Here we have 9 crystals of space group Cmcm that contain gold. Their lattice parameter c and formation energy were computed with r2SCAN, using VASP.

```
crystal,c (Å),formation energy (eV/atom)
Ca2AuP,5.4518,-0.992
CsAuO,5.9298,-0.938
KAuS,6.6646,-0.890
Ca2AuN,4.9295,-0.937
LaAu,4.8066,-0.923
Ca2AuC,5.0292,-0.024
CsAu2Cl3,5.6420,-0.832
ThAu,4.5887,-0.691
CsAuSe,7.0208,-0.899
```

The largest lattice parameter c in the table belongs to CsAuSe (7.0208 Å), the smallest to ThAu (4.5887 Å). The lattice parameter c and the formation energy appear to vary independently across this table. The 3 crystals that contain caesium have a mean lattice parameter c of 6.1975 Å, and the others one of 5.2451 Å.